**Summary of calculated effective electron mass and maximum zone-centre phonon frequency without LO shift in crystals that contain mercury**

For 12 crystals that contain mercury, the table gives the effective electron mass and maximum zone-centre phonon frequency without LO shift. These are calculated values, obtained with PBEsol in VASP. Only the mean atomic mass is not a calculated result. It is obtained from the chemical formula.

| crystal | structure | electron mass (mₑ) | mean atomic mass (u) | max. phonon at Γ, no LO shift (cm⁻¹) |
|---|---|---|---|---|
| Zn2HgSe2S | Imm2 | 0.051 | 86.9 | 273.73 |
| HgPtF6 | R-3m | 1.055 | 63.7 | 591.72 |
| Mg2HgTe2S | P3m1 | 0.093 | 89.4 | 285.33 |
| KLiHgTe2 | I-4m2 | 0.086 | 100.4 | 274.68 |
| Cd2HgS3 | P3m1 | 0.047 | 86.9 | 291.15 |
| In2HgS4 | I-4 | 0.145 | 79.8 | 317.21 |
| Hg2PbSeS2 | I-4m2 | 0.283 | 125.2 | 243.86 |
| Mg2HgSe2S | I-4m2 | 0.127 | 73.2 | 317.65 |
| HgPtS2 | P3m1 | 0.289 | 114.9 | 332.01 |
| MgHg2S3 | Imm2 | 0.085 | 86.9 | 345.60 |
| Ga2HgTe4 | I-4 | 0.079 | 121.5 | 215.55 |
| Na4HgP2 | R-3m | 0.220 | 50.6 | 338.97 |

In general, crystals with a higher maximum zone-centre phonon frequency without LO shift have a lower mean atomic mass, although the relation is only approximate. One exception is HgPtS2, with a maximum zone-centre phonon frequency without LO shift of 332.01 cm⁻¹ and a mean atomic mass of 114.9 u, compared with Zn2HgSe2S, with a maximum zone-centre phonon frequency without LO shift of 273.73 cm⁻¹ and a mean atomic mass of 86.9 u. Its maximum zone-centre phonon frequency without LO shift is higher, but its mean atomic mass is higher. For MgHg2S3 and Na4HgP2, the maximum zone-centre phonon frequency without LO shift hardly differs (345.60 cm⁻¹ against 338.97 cm⁻¹), whereas the mean atomic mass does (86.9 u against 50.6 u). One caution: calculations of this type do not show which of these crystals can be made, and some of them exist only on paper.